The following table holds the density, volume per atom and minimum direct gap of 12 crystals of space group Pm that contain selenium. All values come from calculations with rev-vdW-DF2 in VASP 6.6.1.

| crystal | density (g/cm³) | volume per atom (Å³) | minimum direct gap (eV) |
|---|---|---|---|
| Mo2SeS3 | 5.51 | 18.438 | 1.467 |
| WMoSeS3 | 6.79 | 18.538 | 1.542 |
| W3MoTe2Se6 | 8.70 | 21.886 | 1.001 |
| W4Te3Se5 | 9.28 | 22.559 | 0.928 |
| Mo4Te5Se3 | 7.42 | 23.481 | 0.865 |
| Mo4Te7Se | 7.57 | 24.771 | 0.798 |
| GeSn3Se4 | 5.88 | 26.304 | 0.794 |
| Sn8TeSe5S2 | 5.84 | 27.280 | 0.696 |
| Mg2CdSn5Se8 | 5.19 | 27.716 | 0.722 |
| Sn8Te2Se5S | 5.95 | 28.457 | 0.747 |
| GeSb2Te3Se | 6.17 | 29.931 | 0.314 |
| Pb8Te3Se4S | 7.95 | 31.160 | 0.325 |

For these crystals, knowing the minimum direct gap tells us little about the density. The largest value of the density belongs to W4Te3Se5 (9.28 g/cm³) and the smallest to Mg2CdSn5Se8 (5.19 g/cm³).